The table lists the volume per atom, density and band gap of 10 crystals with the fluorite structure that contain oxygen. All values were calculated with PBE in the unnamed code.

```
crystal	volume per atom (Å³)	density (g/cm³)	band gap (eV)
CO2	7.6	3.2	0.0
SiO2	8.0	4.2	1.8
TiO2	9.4	4.7	1.1
MnO2	9.1	5.3	0.0
CrO2	8.7	5.3	0.6
CuO2	9.6	5.5	0.0
ZrO2	11.2	6.1	3.3
TeO2	13.0	6.8	0.8
SnO2	11.3	7.4	0.0
PbO2	13.2	10.0	0.0
```

There is no clear link between the density and the band gap in these data.

Measured volumes are usually slightly smaller than those from PBE. Measured densities are correspondingly slightly higher.